### Data set: crystals with the rutile structure and their lattice parameter c, volume per atom, density and density of states near the Fermi level

Below are 9 crystals with the rutile structure. Their lattice parameter c, volume per atom, density and density of states near the Fermi level were computed at the PBEsol level with VASP.

| crystal | c (Å) | volume per atom (Å³) | density (g/cm³) | DOS within 0.2 eV of the Fermi level (states/eV per atom) |
|---|---|---|---|---|
| CaGe2 | 5.948 | 31.09 | 3.3 | 0.4 |
| CaSi2 | 5.896 | 30.06 | 1.8 | 0.4 |
| MoSe2 | 3.302 | 20.81 | 6.8 | 0.6 |
| IrSe2 | 3.906 | 20.46 | 9.5 | 1.1 |
| AgO2 | 3.981 | 13.93 | 5.6 | 0.3 |
| SbO2 | 3.344 | 13.54 | 6.3 | 0.3 |
| NaO2 | 4.653 | 12.94 | 2.4 | 1.6 |
| W2N | 2.842 | 12.36 | 17.1 | 0.6 |
| VO2 | 2.806 | 9.64 | 4.8 | 0.5 |

Compare any two crystals in the table. In most cases, the one with the larger lattice parameter c has the lower density. IrSe2 and VO2 run against this tendency. Although IrSe2 has the larger lattice parameter c (3.906 Å, compared with 2.806 Å for VO2), its density of 9.5 g/cm³ is higher than the 4.8 g/cm³ of VO2. For W2N and VO2, the lattice parameter c is almost the same, at 2.842 Å and 2.806 Å. The density is clearly different. It is 17.1 g/cm³ for W2N and 4.8 g/cm³ for VO2. For W2N the density is 17.1 g/cm³, the highest value in the table. For CaSi2 it is 1.8 g/cm³, the lowest value.